### Results for crystals that contain aluminium: effective hole mass and band gap

The table below lists the effective hole mass and band gap of 6 crystals that contain aluminium, calculated with PBE in FLEUR MaX-R8.1. These values refer to structures relaxed beforehand with LDA.

```
crystal    structure  hole mass (mₑ)  band gap (eV)
YAlO3            R-3           1.654          4.888
YAlO3           P3m1           1.284          3.166
AlGa2InO6         R3           1.650          3.003
Al3As2P         Imm2           0.284          1.412
Al2AsP           R3m           0.292          1.345
InAlSb2        P-4m2           0.104          0.695
```

At the upper end of the effective hole mass values is YAlO3 (R-3) with 1.654 mₑ. At the lower end is InAlSb2 with 0.104 mₑ. Crystals with a larger band gap tend to have a larger effective hole mass as well, although the trend is not strict. Compare YAlO3 (P3m1) with AlGa2InO6. The band gap is 3.166 eV for YAlO3 (P3m1) and 3.003 eV for AlGa2InO6, so it is larger for YAlO3 (P3m1), yet the effective hole mass of YAlO3 (P3m1), 1.284 mₑ, is smaller than the 1.650 mₑ of AlGa2InO6. Of the crystals listed, 3 contain oxygen. Their mean effective hole mass is 1.529 mₑ, while the others have a mean of 0.227 mₑ.